Exercise: formation energy, density of states near the Fermi level and mean nearest-neighbour distance for a set of crystals that contain nickel

The table below listed the formation energy, density of states near the Fermi level and mean nearest-neighbour distance of 15 crystals that contain nickel, all calculated with LDA in CP2K 2026.2. Whether all of these crystals can actually be made was not settled by the calculations, and some of them exist only on paper.

```
crystal     structure  formation energy (eV/atom)  DOS within 0.2 eV of the Fermi level (states/eV per atom)  mean nearest-neighbour distance (Å)
NiI         rock salt                        0.08                                                       0.72                                 2.67
Ni3Sn2Sb2        C2/m                       -0.14                                                       0.42                                 2.55
ZnNi3C          Pm-3m                       -0.09                                                       0.81                                 2.00
Ni3S2             R32                       -0.57                                                       0.36                                 2.19
NaYNi4Si2       P-6m2                       -0.45                                                       0.58                                 2.40
TiNiSi2Ge2         C2                       -0.11                                                       0.51                                 2.51
InNi3Cu3Bi         Pm                        0.09                                                       0.53                                 2.52
Ni3Cu3Si2        Pmm2                       -0.27                                                       0.48                                 2.43
Al4CoNi          R-3m                       -0.38                                                       0.51                                 2.40
InNi2        P6_3/mmc                       -0.04                                                       0.66                                 2.47
InNi2Ag       Heusler                       -0.02                                                       0.57                                 2.61
MgNi        CsCl type                        0.01                                                       0.58                                 2.58
TlNi2S2        I4/mmm                       -0.44                                                       0.86                                 2.40
Al4Ni3           C2/m                       -0.43                                                       0.48                                 2.37
AlNi             Pnma                       -0.61                                                       0.35                                 2.41
```

The mean nearest-neighbour distance was largest for NiI and smallest for ZnNi3C, with values of 2.67 Å and 2.00 Å. The table showed a tendency for the mean nearest-neighbour distance to be larger in crystals whose formation energy was higher.

Comparing ZnNi3C with AlNi gave a counterexample. The formation energy of ZnNi3C, -0.09 eV/atom, was higher than that of AlNi, -0.61 eV/atom, whereas its mean nearest-neighbour distance, 2.00 Å, was smaller than the 2.41 Å found for AlNi. The comparison of InNi3Cu3Bi and InNi2Ag gave a further exception. For InNi3Cu3Bi the formation energy came out higher, at 0.09 eV/atom against -0.02 eV/atom, and the mean nearest-neighbour distance came out smaller, at 2.52 Å against 2.61 Å.